**Properties of crystals that contain yttrium: minimum direct gaps**

This table gives calculated minimum direct gaps for 8 crystals that contain yttrium. The calculations used BLYP and were run in SIESTA 5.4.2. The geometries come from an earlier relaxation with r2SCAN. The chemical formula fixes the mean atomic mass, so this quantity requires no calculation.

\begin{tabular}{lrr}
\hline
crystal & minimum direct gap (eV) & mean atomic mass (u) \\
\hline
YIn2N3 (C2/c) & 1.0 & 60.09 \\
YN (rock salt) & 0.7 & 51.46 \\
LuYSc2O6 (R32) & 3.6 & 44.98 \\
NaYS2 (R-3m) & 3.1 & 44.00 \\
LaYSc2O6 (R32) & 4.0 & 41.37 \\
YSc6InN8 (C2/m) & 0.5 & 36.59 \\
YSc2AlO6 (R32) & 3.6 & 30.18 \\
YAl5N6 (P4/mmm) & 0.7 & 25.65 \\
\hline
\end{tabular}

No clear relation between the minimum direct gap and the mean atomic mass is apparent in this table. Among these crystals, LaYSc2O6 shows the largest minimum direct gap (4.0 eV), while YSc6InN8 shows the smallest (0.5 eV). The 4 crystals that contain nitrogen have a mean minimum direct gap of 0.7 eV, compared with 3.6 eV for the rest. Whether every one of these crystals can actually be made is not settled by such calculations. Some are known only on paper.